# The minimum direct gap, effective hole mass and effective electron mass of crystals that contain yttrium

The values in the table come from revPBE calculations in FLEUR and give the minimum direct gap, effective hole mass and effective electron mass of 6 crystals that contain yttrium. A relaxation with PBE provides the crystal structures used here. The formula fixes the mean atomic mass, so this column does not depend on the calculations.

```
crystal,minimum direct gap (eV),hole mass (mₑ),electron mass (mₑ),mean atomic mass (u)
LuYAl2O6 (P-3m1),3.955,1.28,0.4,41.38
YGaP2 (P-4m2),0.567,0.72,0.4,55.14
Y2ZnO4 (R3m),2.424,2.60,0.4,43.88
LaYAl2O6 (P-3m1),3.752,1.83,0.4,37.78
LuYO3 (P3m1),4.273,0.93,0.5,62.37
YTlSeS (R3m),2.337,0.32,1.4,101.08
```

Y2ZnO4 has the largest effective hole mass in the table, 2.60 mₑ, and YTlSeS has the smallest, 0.32 mₑ. In most cases, a crystal with a larger effective hole mass has a lower mean atomic mass. The tendency does not hold for Y2ZnO4 and LuYAl2O6. With 2.60 mₑ against 1.28 mₑ, Y2ZnO4 has the larger effective hole mass, yet its mean atomic mass is higher: 43.88 u against 41.38 u.